Crystals of space group Cmcm: maximum atomic spin moments

Calculated values, LDA in FLEUR MaX-R8.1: maximum atomic spin moments for 6 crystals of space group Cmcm, one row per crystal. Geometries: relaxed earlier with PBEsol, then kept fixed for these calculations. Mean atomic masses follow from the formulas alone.

| crystal | max. spin moment of an atom (μB) | mean atomic mass (u) |
|---|---|---|
| CePt | 0.329 | 167.60 |
| EuRh2SiAs | 6.597 | 92.16 |
| MnTe | 3.312 | 91.27 |
| VSe | 1.746 | 64.96 |
| Ni | 0.631 | 58.69 |
| FeB | 1.071 | 33.33 |

The mean atomic mass does not follow the maximum atomic spin moment in any obvious way here.